**Outward shift of the neighbours and maximum shift of a host atom of point defects in crystals that contain tellurium**

For each of 17 point defects in crystals that contain tellurium, the table shows the outward shift of the neighbours and maximum shift of a host atom. These are calculated values (PET-MAD-S 1.6, UPET).

```
crystal        crystal structure                                                                        defect  mean outward shift of neighbours (Å)  max. shift of a host atom (Å)
CuBiTeO                   P4/nmm                                           Te-on-Bi antisite, cell of 32 atoms                                -0.113                            0.1
CdTe                 zinc blende                                                  Te vacancy, cell of 31 atoms                                -0.106                            0.9
HfSnTe4                     Imma                                                  Hf vacancy, cell of 23 atoms                                -0.091                            1.9
In2CuAgTe2Se2                 C2                                           In-on-Te antisite, cell of 32 atoms                                -0.079                            0.8
Bi3SbTe3Se3                    –                            Te vacancy (next to 3 Bi), sheet, cell of 19 atoms                                -0.073                            0.2
Ga2TeSe                        –                                    Se-on-Te antisite, sheet, cell of 36 atoms                                -0.048                            0.1
Cd5Te4Se                     R3m                                    Cd vacancy (site 3 of 5), cell of 29 atoms                                -0.041                            0.3
ZnCd2TeSe2                  P3m1                                           Zn-on-Te antisite, cell of 24 atoms                                -0.031                            0.1
SiTe2                          –                                           Si vacancy, sheet, cell of 35 atoms                                -0.030                            0.1
CdHg2Te3                      C2  Hg-on-Cd antisite, −1.2% biaxial strain in the (001) plane, cell of 24 atoms                                -0.002                            0.1
PdPtTe4                   P2_1/c                                                  Pt vacancy, cell of 23 atoms                                 0.011                            0.1
CdPb4Te4S                    R3m                             Te-on-Pb antisite (site 2 of 4), cell of 30 atoms                                 0.014                            0.6
Mg5TeS4                     R-3m                                    Mg vacancy (site 3 of 3), cell of 29 atoms                                 0.087                            0.3
Hg3Te2Br2                  I2_13                                           Br-on-Te antisite, cell of 28 atoms                                 0.188                            0.4
Cd2TeS                       R3m                              Te-on-S antisite (site 1 of 2), cell of 32 atoms                                 0.192                            0.3
PdTe                      P4_2/m                             Te-on-Pd antisite (site 2 of 3), cell of 32 atoms                                 0.297                            0.3
GaTe                           –                                    Te-on-Ga antisite, sheet, cell of 36 atoms                                 0.304                            0.8
```

Of all entries, the Te-on-Ga antisite in GaTe has the largest outward shift of the neighbours (0.304 Å) and the Te-on-Bi antisite in CuBiTeO the smallest outward shift of the neighbours (-0.113 Å). Knowing the maximum shift of a host atom of a crystal in this table says little about its outward shift of the neighbours.